### Results for crystals that contain tellurium: density and mean nearest-neighbour distance

Using CP2K at the LDA level, the density and mean nearest-neighbour distance were computed for 9 crystals that contain tellurium, and the table below reports them. The mean atomic mass is taken from the chemical formula and does not depend on the calculations.

```
crystal,structure,density (g/cm³),mean atomic mass (u),mean nearest-neighbour distance (Å)
Al2GaCd3Bi3Te3,Cm,6.355,122.6,2.6977
VTeSe,P-6m2,6.685,85.8,2.5632
Bi2Te2S,R3m,7.851,141.0,2.9575
ZnGa2Te4,I-4,5.843,102.2,2.6195
HgZnTe2,R3m,7.086,130.3,2.6613
ZnTe3N,C2/m,6.542,92.4,2.2233
NiSbTe4,P2/m,7.362,115.1,2.6823
Hg2TeSe,I-42d,8.162,151.9,2.6829
HgTe,zinc blende,8.030,164.1,2.8038
```

As a broad tendency, the crystals with a higher mean atomic mass are also the ones with a larger mean nearest-neighbour distance, though not in every case. The tendency does not hold for HgZnTe2 and Al2GaCd3Bi3Te3. Here the crystal with the higher mean atomic mass is HgZnTe2 (130.3 u against 122.6 u), but the mean nearest-neighbour distance of HgZnTe2 (2.6613 Å) is smaller than that of Al2GaCd3Bi3Te3 (2.6977 Å). Looking at the mean nearest-neighbour distance column, Bi2Te2S stands at the top with 2.9575 Å, whereas ZnTe3N, at 2.2233 Å, has the smallest mean nearest-neighbour distance of the table.